Calculated formation energy and net spin moment per atom of crystals of space group R32

The table summarizes PBEsol results from VASP for the formation energy and net spin moment per atom of 7 crystals of space group R32. Only the mean atomic mass is not computed here. It is fixed by the formula of each crystal.

```
crystal    formation energy (eV/atom)  mean atomic mass (u)  net moment per atom (μB)
Co5Os                            0.06                    81                     0.828
VAlSe3                          -0.70                    63                     0.400
CrWMoN3                         -0.55                    62                     0.208
NbCrWN3                         -0.80                    62                     0.239
Lu2YTiO6                        -3.30                    58                     0.100
SrLaFe2O6                       -2.34                    43                     0.634
SrTi2B2O7                       -2.69                    26                     0.167
```

Looking down the table, the crystals with a higher formation energy mostly show a larger net spin moment per atom as well. CrWMoN3 does not fit this tendency: its formation energy is higher than that of SrLaFe2O6 (-0.55 eV/atom against -2.34 eV/atom), yet its net spin moment per atom is smaller (0.208 μB against 0.634 μB). Of all entries, Co5Os shows the largest net spin moment per atom, 0.828 μB, and Lu2YTiO6 the smallest, 0.100 μB.